The formation energy and density of 10 crystals that contain oxygen were calculated with MACE-MPA-0+D3(BJ) by means of MACE. The values are reported in the table below. No calculation enters the mean atomic mass, which is fixed by the formula of each crystal.

```
crystal      structure  mean atomic mass (u)  formation energy (eV/atom)  density (g/cm³)
H5SeC9ClO          P-1                    14                     -0.1743            1.983
AgH2ClO           Cmcm                    32                     -0.8957            3.884
Zn3Pb5O8          P4mm                    85                     -1.2244            7.742
ZnGeO3             R3c                    37                     -1.7106            6.337
Li4Sn2SO5           Cm                    31                     -1.7791            3.949
NbBiO4           P-4m2                    61                     -2.0787            8.274
Si3GeSn4O16       Pmm2                    37                     -2.1848            5.942
ZrHf5N6O3           Cm                    74                     -2.3274           10.470
SiGeO4            Cmmm                    27                     -2.3818            5.225
LaLuO3            C2/m                    72                     -3.7252            8.473
```

Of all entries, the density of ZrHf5N6O3 is the highest, with 10.470 g/cm³. The density of H5SeC9ClO is the lowest, with 1.983 g/cm³. Crystals with a higher density tend to have a higher mean atomic mass as well.

Comparison of SiGeO4 with AgH2ClO shows a departure from this pattern. The density of SiGeO4 is higher (5.225 g/cm³ compared with 3.884 g/cm³), whereas its mean atomic mass is lower (27 u compared with 32 u). The atoms of AgH2ClO occupy more volume than those of SiGeO4, with 13.8 Å³ per atom compared with 8.7 Å³. This is sufficient to make AgH2ClO the less dense of the two, even though its atoms are heavier. A similar exception is presented by LaLuO3 relative to Zn3Pb5O8. The density of LaLuO3 is higher (8.473 g/cm³ against 7.742 g/cm³), while its mean atomic mass is lower, with 72 u compared with 85 u. That Zn3Pb5O8 is less dense than LaLuO3, although its atoms are heavier, is due to the greater room they occupy. Each atom in Zn3Pb5O8 takes up 18.2 Å³ on average, as against 14.2 Å³ in LaLuO3.